Calculated band gaps for 19 crystals that contain nitrogen are given in the table. The calculations used HSE06 as implemented in VASP. The geometries used here come from an earlier relaxation with PBEsol. Note that the mean atomic mass column comes from the chemical formula, not from the calculations. As a caveat, the calculations do not demonstrate that all of these crystals can be produced. Some of them have so far been described only on paper.

```
crystal            band gap (eV)  mean atomic mass (u)
WN (WC type)               0.000                    99
YAl2N3 (P3m1)              3.317                    31
GaInN2 (C2/m)              1.518                    53
Y3Sc2InN6 (P3m1)           1.425                    46
CaHfN2 (I4_1/amd)          1.045                    62
TiNbCrN3 (P3m1)            0.000                    39
Sc3GaN4 (Pmmm)             1.564                    33
YScIn2N4 (Pmm2)            2.567                    52
AlGaIn2N4 (P1)             1.656                    48
MgTiN2 (I-42d)             3.350                    25
GaIn3N4 (P-43m)            1.001                    59
GaBiN2 (P-4m2)             0.000                    77
Na3V6N11 (P4bm)            1.604                    26
ScGaN2 (Imma)              1.263                    36
Hf3Si3N8 (Pm)              3.288                    52
Li2SiN2 (I4/mmm)           1.841                    14
ScAl2N3 (Cm)               4.863                    23
Si3N4 (I-43d)              5.524                    20
ZnGa6SiN8 (Pm)             3.075                    39
```

Crystals with a higher mean atomic mass tend to have a smaller band gap, although the trend is not strict. Compare Hf3Si3N8 with Sc3GaN4. The mean atomic mass is 52 u for Hf3Si3N8 and 33 u for Sc3GaN4, so it is higher for Hf3Si3N8, yet the band gap of Hf3Si3N8, 3.288 eV, is larger than the 1.564 eV of Sc3GaN4. The 4 crystals that contain silicon have a mean band gap of 3.432 eV, against 1.678 eV for the others.